Calculated minimum direct gap, effective electron mass and volume per atom for crystals of space group I4/mmm

For 8 crystals of space group I4/mmm, we calculated the minimum direct gap, effective electron mass and volume per atom with r2SCAN in VASP 6.6.1, and the results are collected below. The mean atomic mass was worked out from the formula of each crystal, not from the calculations.

\begin{tabular}{lrrrr}
\hline
crystal & minimum direct gap (eV) & electron mass (mₑ) & mean atomic mass (u) & volume per atom (Å³) \\
\hline
MgSc2O4 & 3.5 & 0.8 & 25.46 & 10.79 \\
Ca2GeO4 & 4.4 & 0.4 & 30.97 & 11.71 \\
Cs2Sn2BrCl5 & 0.8 & 0.2 & 76.04 & 35.24 \\
Zr2Hf3O10 & 4.1 & 1.0 & 58.53 & 10.78 \\
Hf3Ti2O10 & 1.8 & 2.1 & 52.75 & 10.10 \\
Ba3Sn2O7 & 2.9 & 0.4 & 63.45 & 15.46 \\
BaLi2Ta2O7 & 3.0 & 0.4 & 52.09 & 12.04 \\
Cd4CCl4 & 1.4 & 0.2 & 67.05 & 19.43 \\
\hline
\end{tabular}

There is a general tendency here: where the volume per atom is larger, the effective electron mass is usually smaller.